Crystals that contain germanium: Poisson's ratio and shear modulus

The Poisson's ratio and shear modulus of 10 crystals that contain germanium were calculated with MACE-MPA-0. The program was MACE. The results are in the table. The mean atomic mass is not a calculated result. It follows from the formula.

| crystal | Poisson's ratio | shear modulus (GPa) | mean atomic mass (u) |
|---|---|---|---|
| Ge3PbO8 (C2/m) | 0.264 | 94.86 | 46.09 |
| Ti2NbSi4Ge2 (C222) | 0.227 | 116.07 | 49.58 |
| VSiGe (P4mm) | 0.227 | 96.99 | 50.55 |
| HfTaGe2O8 (C222) | 0.325 | 54.40 | 52.72 |
| CoNiSiGe (P2_1) | 0.327 | 72.09 | 54.59 |
| Si5GeSn2 (Cmm2) | 0.310 | 30.25 | 56.31 |
| VMoGe3As (Cm) | 0.224 | 86.57 | 73.28 |
| NbWSi2Ge2 (Amm2) | 0.211 | 132.32 | 79.70 |
| YTaGe2 (Pmc2_1) | 0.293 | 62.76 | 103.78 |
| PtIrSiGe (Pmn2_1) | 0.330 | 73.03 | 122.00 |

The Poisson's ratio ranges from 0.211 for NbWSi2Ge2 to 0.330 for PtIrSiGe. The shear modulus and the Poisson's ratio mostly move in opposite ways. A crystal with a higher shear modulus usually has a lower Poisson's ratio. The trend has exceptions. One is PtIrSiGe. Its shear modulus is 73.03 GPa, above the 30.25 GPa of Si5GeSn2. But its Poisson's ratio, 0.330, is higher than the 0.310 of Si5GeSn2.